The table below lists the distance to the site's neighbours, maximum atomic spin moment, gap between filled and empty levels and change in volume per atom of 9 point defects in crystals that contain oxygen, all calculated with rev-vdW-DF2 in VASP.

| crystal | crystal structure | defect | mean distance to neighbours (Å) | max. spin moment of an atom (μB) | gap between filled and empty levels (eV) | change in volume (%) |
|---|---|---|---|---|---|---|
| AlClO | Pmmn | F-doped, cell of 24 atoms | 2.2510 | 0.119 | 0.722 | 3.046 |
| Li2O | antifluorite | Cd-doped, cell of 48 atoms | 2.3160 | 0.184 | 0.243 | 5.821 |
| PbO | P4/nmm | In-doped, cell of 32 atoms | 2.2117 | 0.232 | 0.442 | -0.947 |
| ZnPb2O3 | P4mm | 25% In | 2.2367 | 0.258 | 0.000 | -1.099 |
| CdH2O2 | P-3m1 | Ag-doped, +1% biaxial strain in the (0001) plane, cell of 30 atoms | 2.3501 | 0.436 | 0.410 | -0.596 |
| WMoO6 | Pm | Ta-doped, cell of 32 atoms | 1.9504 | 0.474 | 0.078 | 0.505 |
| SnPb3O4 | P4mm | Cu-doped, cell of 32 atoms | 1.9831 | 0.514 | 0.401 | -0.826 |
| MoO3 | P2_1/m | 16.7% N | 1.8327 | 0.543 | 0.000 | 1.774 |
| NiH2O2 | P-3m1 | 5.56% N, +0.75% biaxial strain in the (0001) plane | 1.0334 | 1.584 | 0.000 | 0.371 |

Compare the gap between filled and empty levels with the maximum atomic spin moment: where the first is larger, the second is usually smaller. Compare Cu-doped SnPb3O4 with ZnPb2O3 with 25% In. Although Cu-doped SnPb3O4 has the larger gap between filled and empty levels of the two (0.401 eV against 0.000 eV), its maximum atomic spin moment of 0.514 μB is larger than the 0.258 μB of ZnPb2O3 with 25% In.